### Crystals that contain sulfur: band gaps

For 16 crystals that contain sulfur, the table gives band gaps as calculated with GLLB-SC in GPAW. The crystal structures were relaxed beforehand with another method, PBEsol. The mean atomic mass is not a result of the calculations but follows directly from the formula.

```
crystal      structure  mean atomic mass (u)  band gap (eV)
Be3CdSe3S          R3m                    51            4.2
KNaS              Pnma                    31            5.9
BaZrS3            Pnma                    65            2.2
Zn3Bi2S2Cl8       C2/m                    64            4.7
BiSbTe2S            Pm                   124            0.6
LiGaS2          Pmn2_1                    35            3.0
MgCd5S6           P3m1                    65            2.7
Ga2CdS4            I-4                    54            3.9
Al2Ag2SeS3          C2                    56            3.4
Bi2SO2          I4/mmm                    96            2.0
FeS2              Pnnm                    40            1.7
MgCd2S3           P3m1                    58            3.1
Ga2HgS4            I-4                    67            3.0
ZrHfSe2S2           C2                    82            3.0
Cd4Te3S          P-43m                   108            1.4
MgZnS2            P3m1                    38            4.2
```

As a rule, a larger band gap goes with a lower mean atomic mass in this table. Compare Zn3Bi2S2Cl8 with LiGaS2: Zn3Bi2S2Cl8 has the larger band gap, 4.7 eV against 3.0 eV, and still its mean atomic mass (64 u) is higher than that of LiGaS2 (35 u). The band gap is largest for KNaS (5.9 eV) and smallest for BiSbTe2S (0.6 eV).